Below are 7 crystals of space group P1 that contain sulfur with their lattice parameter b and lattice parameter a, all calculated with PBE using the unnamed plane-wave code.

```json
[
  {"crystal": "Sn4S3O5", "b (Å)": 5.724, "a (Å)": 5.261},
  {"crystal": "Sn4S7O", "b (Å)": 6.221, "a (Å)": 5.774},
  {"crystal": "AlGaIn2Se3S3", "b (Å)": 6.559, "a (Å)": 6.542},
  {"crystal": "AlGaIn2Se4S2", "b (Å)": 6.627, "a (Å)": 6.602},
  {"crystal": "Hf2Sn2TeSe2S5", "b (Å)": 7.537, "a (Å)": 7.509},
  {"crystal": "HfSn3TeSe2S5", "b (Å)": 7.609, "a (Å)": 7.540},
  {"crystal": "ZnCd8Hg3Se10S2", "b (Å)": 8.666, "a (Å)": 8.303}
]
```

The order by lattice parameter b and the order by lattice parameter a agree without exception. The largest lattice parameter a belongs to ZnCd8Hg3Se10S2, at 8.303 Å, and the smallest lattice parameter a to Sn4S3O5, at 5.261 Å.